The densities of states near the Fermi level below are computed values. We got them with LDA in VASP, for 9 crystals of two elements. The structures weren't relaxed with the same method. That was done beforehand with PBEsol. One column doesn't come from the calculations: the mean atomic mass. You get that from the formula.

```
crystal  structure  mean atomic mass (u)  DOS within 0.2 eV of the Fermi level (states/eV per atom)
ZrGe          Pnma                    82                                                       0.23
ZrAl3       I4/mmm                    43                                                       0.27
LuAl3     P6_3/mmc                    64                                                       0.42
RhTe2    CdI2 type                   119                                                       0.53
TiMo2       P2_1/m                    80                                                       0.89
Ti2Mo3        C2/m                    77                                                       1.03
Co2B        I4/mcm                    43                                                       1.13
Co7Pt        Fm-3m                    76                                                       1.26
Hf3Nb2        P3m1                   144                                                       1.37
```

In this set of crystals, the mean atomic mass and the density of states near the Fermi level don't show a clear connection. The density of states near the Fermi level runs from 0.23 states/eV per atom for ZrGe up to 1.37 states/eV per atom for Hf3Nb2.